Crystals of two elements: minimum direct gaps

The table holds calculated minimum direct gaps. It covers 10 crystals of two elements. The calculations used HSE06 in Quantum ESPRESSO. The crystal structures were relaxed beforehand with a different method, r2SCAN. Mean atomic mass comes from the chemical formula alone, not from the calculations.

```
crystal           mean atomic mass (u)  minimum direct gap (eV)
SiO2 (P3_221)                       20                      8.0
NaCl (rock salt)                    29                      6.6
ZrO2 (I4_1/amd)                     41                      5.8
CaO (rock salt)                     28                      5.7
ZrO2 (Pca2_1)                       41                      5.6
La2O3 (R-3c)                        65                      5.4
ZrO2 (P2_1/c)                       41                      5.2
La2O3 (R-3)                         65                      5.2
PtO2 (Pnnm)                         76                      2.3
Sr3P4 (Fdd2)                        55                      1.7
```

SiO2 has the largest minimum direct gap in the table, 8.0 eV. Sr3P4 has the smallest minimum direct gap, 1.7 eV. In most cases a larger minimum direct gap goes with a lower mean atomic mass. This is a tendency, not a law. Not every pair fits. For La2O3 (R-3c) the minimum direct gap is 5.4 eV and the mean atomic mass is 65 u. For ZrO2 (P2_1/c) they are 5.2 eV and 41 u. The mean atomic mass of La2O3 (R-3c) is higher, although its minimum direct gap is larger.